## The densities of states near the Fermi level of crystals that contain lead

For 13 crystals that contain lead, the densities of states near the Fermi level were computed with PBE in FLEUR, and the results appear in the table. Before these calculations, the crystal structures had been relaxed with PBEsol. The average atomic mass came from the formula alone, not from the calculations.

```
crystal     structure  mean atomic mass (u)  DOS within 0.2 eV of the Fermi level (states/eV per atom)
SrGe2PbO6      P4/mmm                  53.6                                                      0.008
Mg2PtPb      P6_3/mmc                 112.7                                                      0.198
LiPbAs       P4_2/mmc                  96.4                                                      0.220
InAg6Pb        P4/mmm                 121.2                                                      0.289
CdCu2Pb       Heusler                 111.7                                                      0.314
ZnPbTeSe         Fmmm                 119.8                                                      0.330
SrHfNbPbO6      F-43m                  66.2                                                      0.339
Ag2SiPb      P6_3/mmc                 112.8                                                      0.341
V2SnPbO6        Fm-3m                  52.4                                                      0.350
Fe2SnPbO6       Fm-3m                  53.4                                                      0.386
AgPb3        P6_3/mmc                 182.4                                                      0.440
Mn2GaCo4Pb       R-3m                  77.8                                                      0.460
ZrCuPb2        P4/nmm                 142.3                                                      0.512
```

Knowing the density of states near the Fermi level of a crystal here said little about its mean atomic mass. The density of states near the Fermi level ranged from 0.008 states/eV per atom for SrGe2PbO6 to 0.512 states/eV per atom for ZrCuPb2.